## Degree of spin polarisation near the Fermi level and maximum atomic spin moment of crystals of space group P4/mmm

Listed below are 6 crystals of space group P4/mmm together with their degree of spin polarisation near the Fermi level and maximum atomic spin moment. The values come from WC calculations performed in Quantum ESPRESSO 7.5. The mean atomic mass requires no calculation beyond the chemical formula of each crystal.

| crystal | degree of spin polarisation (%) | mean atomic mass (u) | max. spin moment of an atom (μB) |
|---|---|---|---|
| FeNi | 38.14 | 57.27 | 2.60 |
| CoNi | 73.76 | 58.81 | 1.77 |
| TaFePb2O6 | 49.69 | 74.72 | 3.17 |
| TaRuPb2O6 | 52.40 | 79.24 | 0.58 |
| NiPt | 47.21 | 126.89 | 0.71 |
| NiAu | 65.22 | 127.83 | 0.38 |

Of all entries, TaFePb2O6 shows the largest maximum atomic spin moment (3.17 μB). At the other end stands NiAu, with 0.38 μB. Taken as a whole, the entries with a larger maximum atomic spin moment show a lower mean atomic mass in most cases. One departure concerns TaFePb2O6 and FeNi. The maximum atomic spin moment is 3.17 μB for TaFePb2O6 and 2.60 μB for FeNi, while the mean atomic mass is 74.72 u and 57.27 u respectively, so the mean atomic mass of TaFePb2O6 is higher despite the larger maximum atomic spin moment.